Below, the formation energy and volume per atom of 7 crystals that contain nitrogen are shown. These values were obtained from PET-MAD-S 1.6 calculations in UPET 0.3.1. The mean atomic mass was not calculated here. It is given by the chemical formula alone.

```
crystal	structure	mean atomic mass (u)	formation energy (eV/atom)	volume per atom (Å³)
Sc3GaN4	R-3m	32.6	-1.71	10.78
Zn2SiGeN4	Pc	35.9	-0.68	10.79
Sc2TaAsN4	P-6m2	50.2	-1.16	11.11
ScAl3N4	Pm	22.7	-1.66	11.35
ZrTiN2	R3m	41.8	-1.62	13.54
GaIn5N6	Amm2	60.7	-0.06	14.15
KSrN	P4_2/mmc	46.9	0.23	26.07
```

Of all entries, the volume per atom of KSrN is largest (26.07 Å³). That of Sc3GaN4 is smallest (10.78 Å³). A tendency is seen between formation energy and volume per atom. Where the formation energy is higher, the volume per atom is mostly larger too. Zn2SiGeN4 is an exception. Its formation energy is higher than that of ScAl3N4 (-0.68 eV/atom against -1.66 eV/atom). Yet its volume per atom, 10.79 Å³, is smaller than that of ScAl3N4, 11.35 Å³. The crystals that contain scandium number 3. A mean volume per atom of 11.08 Å³ is found for them, against 16.14 Å³ for the rest.